# Calculated electron affinity and minimum direct gap of films that contain aluminium

Below are 11 films that contain aluminium, each with its electron affinity and minimum direct gap as calculated with RPBE in VASP. A relaxation with PBEsol precedes these calculations and supplies the crystal structures.

| crystal | crystal structure | film | electron affinity (eV) | minimum direct gap (eV) |
|---|---|---|---|---|
| ScAlO3(11-20) | R3c | 5.1 Å | 2.545 | 3.748 |
| Al2InAsP2(11-20) | P3m1 | 4.0 Å | 3.579 | 2.179 |
| AlGaBi2(11-20) | P3m1 | 6.7 Å | 4.207 | 0.612 |
| Al2AsP(11-20) | R3m | 5.9 Å | 5.027 | 0.346 |
| AlAs(110) | zinc blende | 6.0 Å | 4.981 | 0.574 |
| AlSb(110) | zinc blende | 10.9 Å | 4.242 | 1.195 |
| AlIn2P2N(11-20) | P3m1 | 3.8 Å | 3.572 | 1.945 |
| Al3Ga2Sb5(100) | C2 | 19.4 Å | 3.923 | 0.622 |
| TaAlO4(010) | C2/c | 15.0 Å | 3.677 | 3.190 |
| Al4SiO8(001) | C2/m | 7.4 Å | 3.872 | 2.534 |
| ScAlN2(101) | I4_1/amd | 7.7 Å | 1.769 | 1.720 |

- The largest electron affinity belongs to Al2AsP(11-20) (5.027 eV), the smallest to ScAlN2(101) (1.769 eV).
- In general, the minimum direct gap falls as the electron affinity rises, although not in every case.
- Counter to this tendency, the minimum direct gap of TaAlO4(010) (3.190 eV) is larger than that of ScAlN2(101) (1.720 eV), even though the electron affinity of TaAlO4(010) is larger (3.677 eV vs 1.769 eV).
- For the 3 crystals that contain arsenic, the mean electron affinity comes to 4.529 eV. The remaining crystals average 3.476 eV.
- A close match in electron affinity (3.923 eV for Al3Ga2Sb5(100), 3.872 eV for Al4SiO8(001)) comes with a clear difference in minimum direct gap (0.622 eV for Al3Ga2Sb5(100), 2.534 eV for Al4SiO8(001)).